### Table of minimum direct gap, elastic constant C11 and lattice parameter a for crystals of space group R-3

Below are 9 crystals of space group R-3 with their minimum direct gap, elastic constant C11 and lattice parameter a. All values are calculated, with PBE in the unnamed code.

```json
[
  {"crystal": "ZnPtF6", "minimum direct gap (eV)": 2.0, "C11 (GPa)": 54.6, "a (Å)": 5.16},
  {"crystal": "TlSbO3", "minimum direct gap (eV)": 2.6, "C11 (GPa)": 111.7, "a (Å)": 5.41},
  {"crystal": "GaIn3O6", "minimum direct gap (eV)": 1.2, "C11 (GPa)": 258.3, "a (Å)": 5.45},
  {"crystal": "Sc3InO6", "minimum direct gap (eV)": 3.9, "C11 (GPa)": 289.3, "a (Å)": 5.41},
  {"crystal": "Sc3GaO6", "minimum direct gap (eV)": 4.4, "C11 (GPa)": 290.9, "a (Å)": 5.30},
  {"crystal": "MgTiO3", "minimum direct gap (eV)": 3.6, "C11 (GPa)": 311.5, "a (Å)": 5.10},
  {"crystal": "Sc4Ti3O12", "minimum direct gap (eV)": 2.7, "C11 (GPa)": 358.6, "a (Å)": 5.22},
  {"crystal": "Al3GaO6", "minimum direct gap (eV)": 4.6, "C11 (GPa)": 405.4, "a (Å)": 4.93},
  {"crystal": "MgSiO3", "minimum direct gap (eV)": 5.9, "C11 (GPa)": 416.6, "a (Å)": 4.78}
]
```

Where the minimum direct gap is larger, the elastic constant C11 tends to be higher too. The tendency does not hold for Sc3InO6 and Sc4Ti3O12. The minimum direct gap of Sc3InO6 is larger (3.9 eV against 2.7 eV), but its elastic constant C11 (289.3 GPa) is lower than that of Sc4Ti3O12 (358.6 GPa).